Calculated effective electron mass, effective hole mass and formation energy of crystals of space group Imm2 that contain tellurium

The following table reports calculated effective electron mass, effective hole mass and formation energy for 7 crystals of space group Imm2 that contain tellurium, obtained with PBE in VASP. The mean atomic mass listed in the table is not a calculated quantity but follows directly from the chemical formula.

| crystal | mean atomic mass (u) | electron mass (mₑ) | hole mass (mₑ) | formation energy (eV/atom) |
|---|---|---|---|---|
| Mg7Te2Se2S3 | 48.5 | 0.22 | 0.608 | -1.1883 |
| Zn2BeTeS2 | 55.2 | 0.20 | 0.468 | -0.6406 |
| Zn3TeSeS | 72.5 | 0.10 | 0.230 | -0.6185 |
| Cd7Te2Se2S3 | 92.6 | 0.07 | 0.158 | -0.5602 |
| ZnCd2TeSe2 | 96.0 | 0.05 | 0.134 | -0.5632 |
| MnCd4Te5 | 114.3 | 0.05 | 0.182 | -0.3891 |
| ZnCd4Te5 | 115.3 | 0.06 | 0.157 | -0.4545 |

The 4 crystals that contain cadmium have a mean effective electron mass of 0.06 mₑ, compared with 0.17 mₑ for the remaining crystals. The effective electron mass and the mean atomic mass are inversely correlated: where the effective electron mass is larger, the mean atomic mass is usually lower. Comparing ZnCd4Te5 and ZnCd2TeSe2 shows a deviation from this behaviour, since ZnCd4Te5 combines a larger effective electron mass (0.06 mₑ against 0.05 mₑ) with a mean atomic mass that is higher (115.3 u against 96.0 u).